For 14 crystals of three elements, the mean nearest-neighbour distance, Young's modulus and transverse speed of sound were calculated with UPET at the PET-MAD-S 1.6 level. The results are given in the table. The mean atomic mass is not a result of the calculations but follows directly from the chemical formula.

```
crystal	structure	mean nearest-neighbour distance (Å)	Young's modulus (GPa)	mean atomic mass (u)	transverse speed of sound (km/s)
Ba7CaPb16	Pm	3.26	30.31	179.9	1.220
Cs2HfI6	Fm-3m	3.14	14.01	134.0	1.049
Ir3Te2Se4	Cm	2.52	127.32	127.5	2.231
W3PN2	R32	2.19	220.96	101.8	2.409
WMoC	Pca2_1	2.10	302.56	97.3	2.960
Hf2CN	P4/mmm	2.29	401.04	95.7	3.558
HfTiGe2	Amm2	2.64	104.13	92.9	2.066
Ge5Te4S	Cm	2.72	51.89	90.6	1.950
In3SbP2	P3m1	2.59	66.57	88.0	2.236
Mo2SiGe3	Amm2	2.63	351.73	73.0	4.291
TiMoN2	P-3m1	2.14	447.26	43.0	5.011
SrCaMg4	P6_3mc	3.35	43.37	37.5	2.944
SrTiO3	cubic perovskite	2.11	282.71	36.7	4.738
MoSi3C4	P3m1	1.90	313.31	28.5	5.381
```

- Where the Young's modulus is higher, the transverse speed of sound is mostly higher too.
- Ir3Te2Se4 goes against this: its Young's modulus is higher than that of SrCaMg4 (127.32 GPa against 43.37 GPa), yet its transverse speed of sound is lower (2.231 km/s against 2.944 km/s).
- A further exception is observed for Hf2CN and SrTiO3: the Young's modulus of Hf2CN is higher (401.04 GPa against 282.71 GPa), but its transverse speed of sound is lower than that of SrTiO3 (3.558 km/s against 4.738 km/s).
- The highest Young's modulus in the table is found for TiMoN2 (447.26 GPa), and the lowest for Cs2HfI6 (14.01 GPa).
- A mean Young's modulus of 353.72 GPa is obtained for the 4 crystals that contain molybdenum, compared with 134.23 GPa for the rest.